The table below gathers 10 crystals of four elements and gives their volume per atom and net spin moment per atom, all calculated with optB86b-vdW in VASP 6.6.1.

```
crystal      structure  volume per atom (Å³)  net moment per atom (μB)
NbFeTe2Se2       P-6m2                  22.6                     0.254
KMnCu3S4         P-43m                  20.9                     0.333
InCoAgPd          P3m1                  16.1                     0.332
Ba2TlRuO6        Fm-3m                  14.6                     0.300
Ba2RuSnO6        Fm-3m                  13.8                     0.212
Mn3GaCo3Pb        P4mm                  13.3                     1.612
CoNiPdPt          Pmmm                  13.0                     0.824
Ba2AlRuO6        Fm-3m                  12.3                     0.287
Fe3CoNi5Pt3       Pmm2                  12.2                     1.222
Ba2RuBO6         Fm-3m                  11.3                     0.231
```

Of all the crystals listed, Mn3GaCo3Pb has the largest net spin moment per atom, namely 1.612 μB, and Ba2RuSnO6 the smallest, namely 0.212 μB. Comparing the net spin moment per atom with the volume per atom reveals no obvious pattern among these crystals. A mean net spin moment per atom of 0.998 μB for the 4 crystals that contain cobalt stands against 0.270 μB for all the others. Although KMnCu3S4 and InCoAgPd share almost the same net spin moment per atom, namely 0.333 μB and 0.332 μB, they differ markedly in volume per atom, with 20.9 Å³ and 16.1 Å³.